**Calculated density of states near the Fermi level and defect formation energy of point defects in crystals that contain indium**

For 10 point defects in crystals that contain indium, we calculated density of states near the Fermi level and defect formation energy with r2SCAN, using GPAW 26.7.0. The results are given in the following table.

| crystal | crystal structure | defect | DOS within 0.4 eV of the Fermi level (states/eV per atom) | defect formation energy (eV) |
|---|---|---|---|---|
| Zr2InC | P6_3/mmc | Zr interstitial, cell of 33 atoms | 0.403 | 3.7 |
| AlInSbAs | R3m | In-on-As antisite, cell of 28 atoms | 0.400 | 1.1 |
| Li3In | I4/mmm | Li vacancy (site 2 of 2), cell of 31 atoms | 0.377 | 1.0 |
| Ga2InAu2 | P6_3/mmc | Au-on-In antisite, cell of 30 atoms | 0.332 | 0.9 |
| Y3InP4 | Pm-3m | P vacancy (next to 6 Y), cell of 31 atoms | 0.204 | 3.4 |
| In3AsPN | P3m1 | P vacancy, cell of 23 atoms | 0.180 | 2.2 |
| Al3InC3 | P-6m2 | Al-on-In antisite, cell of 28 atoms | 0.174 | −0.7 |
| AlInB2P4 | R3m | P vacancy (next to 1 Al and 3 B), cell of 31 atoms | 0.126 | 3.5 |
| Al3In3P2N4 | P3m1 | In-on-Al antisite (next to 3 N and 1 P), cell of 36 atoms | 0.073 | 0.8 |
| Al2InPN2 | P3m1 | P-on-N antisite (next to 1 Al), cell of 24 atoms | 0.049 | 1.8 |

In this table, the defect formation energy and the density of states near the Fermi level show no clear relation to each other. At the upper end of the density of states near the Fermi level column stands the Zr interstitial in Zr2InC with 0.403 states/eV per atom. At the lower end stands the P-on-N antisite in Al2InPN2 with 0.049 states/eV per atom. The mean density of states near the Fermi level is 0.337 states/eV per atom for the crystals outside the group of 5 that contain phosphorus, and 0.126 states/eV per atom within that group. Defect energies here refer to neutral defects and to exchange of atoms with the pure elements.